## Point defects in crystals that contain silicon: change in volume per atom, distance to the site's neighbours and maximum gap near the Fermi level

The following table gives change in volume per atom, distance to the site's neighbours and maximum gap near the Fermi level for each of 11 point defects in crystals that contain silicon, as calculated at the PBE level in Quantum ESPRESSO.

\begin{tabular}{lrrrrr}
\hline
crystal & crystal structure & defect & change in volume (\%) & mean distance to neighbours (Å) & max. gap near the Fermi level (eV) \\
\hline
RuSi & P2\_13 & 12.5\% Fe & -1.93 & 2.661 & 0.2 \\
SiO2 & P4\_2/mnm & F-doped, −3.6\% biaxial strain in the (001) plane, cell of 24 atoms & 3.07 & 1.938 & 4.7 \\
ZrHfSi2O8 & I-4m2 & Ge-doped, cell of 36 atoms & 1.35 & 1.746 & 4.7 \\
Si3GeO8 & Pmmm & 12.5\% Cl & 39.90 & 2.438 & 1.9 \\
HfSi2SnO8 & I-4m2 & 12.5\% B & -0.94 & 1.497 & 2.3 \\
TiSiO4 & Cmmm & 12.5\% F & 2.15 & 2.085 & 1.6 \\
SiGe3O8 & P2/m & 8.33\% Al & -0.22 & 1.906 & 2.2 \\
SiGe & Pm & 8.33\% Sb & 2.25 & 2.628 & 0.5 \\
Si7GeSn2 & Cm & 3.57\% B & -2.37 & 2.186 & 0.3 \\
Si5Ge & P3m1 & P-doped, cell of 36 atoms & -0.73 & 2.342 & 0.3 \\
Si2GeO6 & C2 & 16.7\% Al & 1.07 & 1.757 & 4.4 \\
\hline
\end{tabular}

When the crystals are compared pairwise, the one with the larger distance to the site's neighbours mostly has the smaller maximum gap near the Fermi level. Not every pair follows the rule. For F-doped SiO2 the distance to the site's neighbours is 1.938 Å and for HfSi2SnO8 with 12.5% B it is 1.497 Å, yet the maximum gap near the Fermi level of F-doped SiO2 (4.7 eV) is larger than that of HfSi2SnO8 with 12.5% B (2.3 eV). If the table is split into the 7 crystals that contain oxygen and the remainder, the mean distance to the site's neighbours is 1.910 Å in the first group and 2.454 Å in the second. Although F-doped SiO2 and SiGe3O8 with 8.33% Al are very close in distance to the site's neighbours, at 1.938 Å and 1.906 Å, their values of the maximum gap near the Fermi level, 4.7 eV and 2.2 eV, are clearly apart. The largest distance to the site's neighbours in the table belongs to RuSi with 12.5% Fe, at 2.661 Å, and the smallest to HfSi2SnO8 with 12.5% B, at 1.497 Å.